The table lists the band gap, electron affinity and ionisation energy of 6 films that contain phosphorus. All values were calculated with r2SCAN in GPAW 26.7.0. The crystal structures were relaxed beforehand with LDA.

```
crystal,crystal structure,film,band gap (eV),electron affinity (eV),ionisation energy (eV)
Ga3SbAsP(100),Imm2,10.1 Å,0.67,4.17,4.84
InP(10-10),wurtzite,14.3 Å,1.43,3.88,5.30
GaInAsP(11-20),R3m,8.1 Å,1.46,3.89,5.35
Ga3AsP2(100),I-4m2,7.7 Å,1.31,4.10,5.42
GaBP2(11-20),R3m,7.0 Å,1.00,4.59,5.59
GaP(11-20),wurtzite,7.6 Å,2.05,3.76,5.81
```

Crystals with a larger band gap tend to have a smaller electron affinity. Not every crystal fits. GaInAsP(11-20) has the larger band gap (1.46 eV, against 1.43 eV for InP(10-10)) but the larger electron affinity (3.89 eV, against 3.88 eV). At one end of the electron affinity column stands GaBP2(11-20) with 4.59 eV. At the other end stands GaP(11-20) with 3.76 eV.